## Crystals of space group P6_222, calculated maximum zone-centre phonon frequency without LO shift, lattice parameter a and formation energy

Below are maximum zone-centre phonon frequency without LO shift, lattice parameter a and formation energy for 10 crystals of space group P6_222. These are calculated values, obtained with r2SCAN in the unnamed plane-wave code.

```
crystal  max. phonon at Γ, no LO shift (cm⁻¹)   a (Å)  formation energy (eV/atom)
MoC2                                    688.0  4.0901                       1.243
MoPb2                                   154.5  5.5017                       0.697
MoSn2                                   214.0  5.2107                       0.225
WSi2                                    421.8  4.5797                      -0.240
MoSi2                                   418.3  4.5842                      -0.441
TaSi2                                   409.6  4.7792                      -0.459
CO2                                    1260.7  4.2465                      -0.654
SnO2                                    922.9  5.9896                      -1.361
GeO2                                   1047.1  5.3687                      -1.685
SiO2                                   1206.2  5.0593                      -3.011
```

In most cases, the crystal with the higher maximum zone-centre phonon frequency without LO shift has the lower formation energy. MoC2 and TaSi2 go against this tendency. MoC2 has the higher maximum zone-centre phonon frequency without LO shift of the two (688.0 cm⁻¹ against 409.6 cm⁻¹). Yet its formation energy is higher: 1.243 eV/atom against -0.459 eV/atom. Another case is CO2 compared with GeO2. CO2 has the higher maximum zone-centre phonon frequency without LO shift of the two, 1260.7 cm⁻¹, while GeO2 has 1047.1 cm⁻¹. However, the formation energy of CO2 is -0.654 eV/atom, which is higher than the value for GeO2, -1.685 eV/atom. MoC2 has the highest formation energy in the table, at 1.243 eV/atom. SiO2 has the lowest, at -3.011 eV/atom.